Here we have 11 crystals of four elements, and the table gives their effective electron mass, band gap and effective hole mass as we calculate them with MS2 in GPAW 26.7.0. The geometry comes from another method: we relax each crystal structure with r2SCAN before computing anything else.

\begin{tabular}{lrrr}
\hline
crystal & electron mass (mₑ) & band gap (eV) & hole mass (mₑ) \\
\hline
Si2GeCO8 (C2) & 0.59 & 5.262 & 2.54 \\
NaCNO (R3m) & 0.63 & 4.824 & 2.35 \\
SiGe2SnO8 (C2/m) & 0.25 & 2.076 & 1.40 \\
LiScAg2Cl6 (Fm-3m) & 0.39 & 2.052 & 1.39 \\
TaNb2VO10 (Pm) & 1.97 & 1.776 & 2.48 \\
Al2Ga4As5P (P1) & 0.19 & 1.502 & 0.24 \\
Cs2AgSbCl6 (Fm-3m) & 0.36 & 1.449 & 0.40 \\
Rb2Pt3Se2S2 (Cmmm) & 0.83 & 1.409 & 1.18 \\
NaGeNO (R3m) & 0.34 & 0.736 & 1.38 \\
GaB2SbP2 (P3m1) & 0.33 & 0.622 & 0.26 \\
CsSnI2Cl (P4/mmm) & 0.07 & 0.316 & 0.04 \\
\hline
\end{tabular}

Of all these crystals, CsSnI2Cl shows the smallest effective hole mass at 0.04 mₑ, while Si2GeCO8 reaches 2.54 mₑ, the largest effective hole mass here. Effective hole mass and band gap tend to move together here: a larger effective hole mass usually comes with a larger band gap. One exception shows up with NaGeNO and Al2Ga4As5P: NaGeNO has the larger effective hole mass (1.38 mₑ against 0.24 mₑ), and still its band gap is smaller, 0.736 eV against 1.502 eV. Another pair that doesn't fit is TaNb2VO10 and SiGe2SnO8. If you put their numbers side by side, the effective hole mass is 2.48 mₑ for TaNb2VO10 and 1.40 mₑ for SiGe2SnO8, so TaNb2VO10 has the larger effective hole mass. The band gap, though, is 1.776 eV for TaNb2VO10 and 2.076 eV for SiGe2SnO8, which makes it smaller for TaNb2VO10. Averaging the effective hole mass over the 5 crystals that contain oxygen gives 2.03 mₑ. Over the remaining crystals it gives 0.58 mₑ.